Here are defect formation energy and maximum shift of a host atom for 13 point defects in crystals that contain selenium. All values come from PET-OMat-S+D3(BJ) calculations run in UPET 0.3.1.

| crystal | crystal structure | defect | defect formation energy (eV) | max. shift of a host atom (Å) |
|---|---|---|---|---|
| In2SeS | P3m1 | S-on-Se antisite (site 2 of 2), cell of 32 atoms | -0.25 | 0.0 |
| Hf3Se2S4 | P-3m1 | Se-on-S antisite (site 1 of 2), cell of 36 atoms | 0.55 | 0.0 |
| WSeS | P-6m2 | W vacancy (next to 6 Se), cell of 23 atoms | 4.42 | 0.1 |
| Mo2TeSe3 | Pmm2 | Se vacancy (site 3 of 3), cell of 23 atoms | 3.40 | 0.1 |
| GaCuHg2Se4 | I-42m | Cu-on-Ga antisite, cell of 32 atoms | 1.52 | 0.1 |
| Ga2In2TeSe3 | P3m1 | In-on-Ga antisite (next to 1 In and 3 Se), cell of 32 atoms | -0.02 | 0.2 |
| BiSb3Te3Se3 | R3m | Sb vacancy (site 3 of 3), cell of 29 atoms | 1.62 | 0.2 |
| Ga3InSe4 | P3m1 | In-on-Ga antisite (site 1 of 3), cell of 32 atoms | 0.14 | 0.2 |
| Se | P3_221 | H interstitial, cell of 28 atoms | 0.77 | 0.2 |
| Ga2SeS | R3m | Se-on-Ga antisite (next to 1 Ga and 3 Se), cell of 28 atoms | 2.76 | 0.4 |
| WSe2 | P6_3/mmc | Li interstitial, −4.5% biaxial strain in the (0001) plane, cell of 25 atoms | -0.52 | 0.9 |
| GaTlSeS | P3m1 | Se vacancy (next to 3 Tl), cell of 31 atoms | 0.96 | 1.0 |
| Sn3SeS5 | P3m1 | Sn vacancy (site 1 of 3), cell of 35 atoms | 3.54 | 1.2 |

Of all crystals in the table, the W vacancy in WSeS has the highest defect formation energy (4.42 eV) and the Li interstitial in WSe2 the lowest defect formation energy (-0.52 eV). In this table, maximum shift of a host atom and defect formation energy don't show any clear relation. The 3 crystals that contain indium have a mean defect formation energy of -0.04 eV. For the others the mean is 1.90 eV.